## Band gaps in a set of crystals of space group Pm

We calculated the band gaps of 10 crystals of space group Pm with PBE, using CP2K. The table shows the results. Before these calculations, the structures were relaxed with a different method, rev-vdW-DF2. The mean atomic mass in the table is not a calculated result but follows directly from the formula.

| crystal | mean atomic mass (u) | band gap (eV) |
|---|---|---|
| Mo3TeO12 | 38.0 | 0.000 |
| NbFeS4 | 46.2 | 0.000 |
| Ge3SnO4 | 50.1 | 0.930 |
| Ge3SnS4 | 58.1 | 0.958 |
| Ge3SnSe4 | 81.6 | 0.567 |
| WMo3Te4S4 | 92.5 | 0.551 |
| W3MoTe2SeS5 | 95.2 | 0.885 |
| Mo4Te5Se3 | 104.9 | 0.723 |
| Re2W2Te5S3 | 122.9 | 0.000 |
| W4Te5Se3 | 134.2 | 0.890 |

In this table, the mean atomic mass and the band gap show no clear relation. For Ge3SnO4 0.930 eV, Ge3SnS4 0.958 eV, Ge3SnSe4 0.567 eV, one element goes down its group from crystal to crystal, yet the band gap rises at some steps and falls at others.